This entry collects calculated values of the substitution energy, change in volume per atom and distance to the site's neighbours for 11 fluorine-doped crystals. All calculations were carried out in VASP 6.6.1 at the PBEsol level.

```
crystal   crystal structure                                                              defect  substitution energy (eV)  change in volume (%)  mean distance to neighbours (Å)
Li6BrCl5               P2/m                                           F-doped, cell of 24 atoms                      -1.5                  -2.2                            2.424
ReO3              ReO3 type                                           F-doped, cell of 32 atoms                      -0.5                   0.6                            1.992
Ca3PbO                Pm-3m                                           F-doped, cell of 35 atoms                       1.1                   1.0                            2.510
IrO2               P4_2/mnm                                           F-doped, cell of 24 atoms                       0.6                   1.1                            2.075
ZnCdO2                 P3m1                                           F-doped, cell of 32 atoms                      -0.8                   1.2                            2.214
SnO2                 rutile    F-doped, +2% biaxial strain in the (001) plane, cell of 24 atoms                      -0.2                   1.7                            2.237
InCuO2                 R-3m                                           F-doped, cell of 28 atoms                       0.3                   2.1                            1.885
HfSnO4                 Cmmm                                           F-doped, cell of 24 atoms                       0.6                   2.2                            2.250
Cu2O               P4_2/nnm  F-doped, +0.8% biaxial strain in the (001) plane, cell of 24 atoms                       1.5                   2.7                            1.995
MgO               rock salt                                           F-doped, cell of 32 atoms                       2.8                   3.5                            2.219
Si3GeO8                Cmmm                                           F-doped, cell of 24 atoms                       2.7                   3.7                            2.000
```

The change in volume per atom and the substitution energy tend to increase together: where the change in volume per atom is larger, the substitution energy is mostly higher too. The tendency does not hold for F-doped SnO2 and F-doped Ca3PbO. With a change in volume per atom of 1.7 %, F-doped SnO2 exceeds F-doped Ca3PbO (1.0 %) in this respect, but its substitution energy of -0.2 eV is lower than that of F-doped Ca3PbO, which is 1.1 eV. Among the crystals listed, F-doped MgO has the highest substitution energy, at 2.8 eV, and F-doped Li6BrCl5 the lowest, at -1.5 eV. The defects are neutral, and their energies refer to atoms exchanged with the pure elements.